**Calculated formation energy, band gap and volume per atom for crystals that contain chlorine**

The 19 crystals that contain chlorine in the table come with their formation energy, band gap and volume per atom. These are RPBE results from SIESTA.

| crystal | structure | formation energy (eV/atom) | band gap (eV) | volume per atom (Å³) |
|---|---|---|---|---|
| LiNiClO6 | P312 | -0.08 | 0.952 | 10.524 |
| LiPdClO6 | P312 | 0.05 | 1.127 | 11.437 |
| LiPtClO6 | P312 | -0.04 | 0.509 | 11.681 |
| ZnNiPCl | I-4m2 | -0.21 | 0.000 | 17.500 |
| MgNiPCl | I-4m2 | -0.44 | 0.000 | 18.447 |
| CdNiPCl | I-4m2 | -0.03 | 0.000 | 20.284 |
| CaNiPCl | I-4m2 | -0.70 | 0.000 | 20.935 |
| PdPtCl8 | Imm2 | -0.40 | 0.000 | 25.056 |
| CaPdCl6 | R-3 | -1.24 | 0.974 | 26.117 |
| BaPbCl2F2 | R-3m | -2.41 | 3.566 | 28.480 |
| TiNbCl6 | Fm-3m | -1.37 | 0.000 | 28.715 |
| Ba2Cl2O | Cmmm | -2.59 | 3.095 | 30.096 |
| HfNbCl6 | Fm-3m | -1.40 | 0.000 | 30.255 |
| Rb2PtCl6 | Fm-3m | -1.46 | 1.858 | 30.727 |
| CsRbPtCl6 | F-43m | -1.48 | 1.910 | 32.092 |
| Cs2LiLaCl6 | Fm-3m | -2.39 | 4.385 | 33.526 |
| Cs2LaAgCl6 | Fm-3m | -2.11 | 3.563 | 35.673 |
| Cs2NaLaCl6 | Fm-3m | -2.41 | 4.547 | 36.256 |
| Cs2LaTlCl6 | Fm-3m | -2.23 | 3.914 | 41.611 |

On the whole, the formation energy is lower in crystals whose band gap is larger. LiPdClO6 breaks the pattern when set beside CaNiPCl. Its band gap is larger (1.127 eV against 0.000 eV). Its formation energy, however, is higher (0.05 eV/atom against -0.70 eV/atom).

LiNiClO6 and TiNbCl6 are another exception. LiNiClO6 has the larger band gap, with 0.952 eV against 0.000 eV. Yet its formation energy is higher, with -0.08 eV/atom against -1.37 eV/atom. The band gap goes up and down along LiNiClO6 0.952 eV, LiPdClO6 1.127 eV, LiPtClO6 0.509 eV.